Computed density of states near the Fermi level, mean nearest-neighbour distance and formation energy, crystals that contain palladium

Listed below are 16 crystals that contain palladium with their density of states near the Fermi level, mean nearest-neighbour distance and formation energy. All values were calculated with r2SCAN, using the unnamed code.

| crystal | structure | DOS within 0.2 eV of the Fermi level (states/eV per atom) | mean nearest-neighbour distance (Å) | formation energy (eV/atom) |
|---|---|---|---|---|
| Cu2PdH2 | I4/mmm | 0.22 | 1.76 | 0.069 |
| NiPd | R-3m | 0.54 | 2.62 | 0.028 |
| AgPd2Sn | P-6m2 | 0.33 | 2.70 | −0.182 |
| CoPdRu2Si2 | P-6m2 | 0.79 | 2.41 | −0.217 |
| NiPd2Sn | Heusler | 0.56 | 2.69 | −0.298 |
| Pd2Te3 | R-3 | 0.56 | 2.72 | −0.332 |
| NiCuPd4Sn2 | Pmmm | 0.39 | 2.70 | −0.342 |
| MgPd2Pt5 | I4/mmm | 0.95 | 2.76 | −0.352 |
| Ni2PdRuSi2Ge2 | Pm | 0.26 | 2.36 | −0.397 |
| NiPdSi2 | P2_1/m | 0.30 | 2.33 | −0.472 |
| InAuPd2 | P4/mmm | 0.17 | 2.84 | −0.481 |
| In3Pd2 | P-3m1 | 0.27 | 2.76 | −0.558 |
| Sr2MgPd2 | C2/c | 0.42 | 2.92 | −0.584 |
| Zr3Al3Cu2Pd | P-62m | 0.45 | 2.61 | −0.620 |
| NiPdIr2Si4 | Pm | 0.22 | 2.37 | −0.626 |
| MnPdO2 | R-3m | 0.50 | 1.99 | −1.428 |

Of the crystals listed, MgPd2Pt5 has the highest density of states near the Fermi level (0.95 states/eV per atom). The lowest belongs to InAuPd2 (0.17 states/eV per atom). Knowing the formation energy of a crystal in this table says little about its density of states near the Fermi level.

Calculations of this kind do not show whether all of these crystals can be made. Some exist only on paper.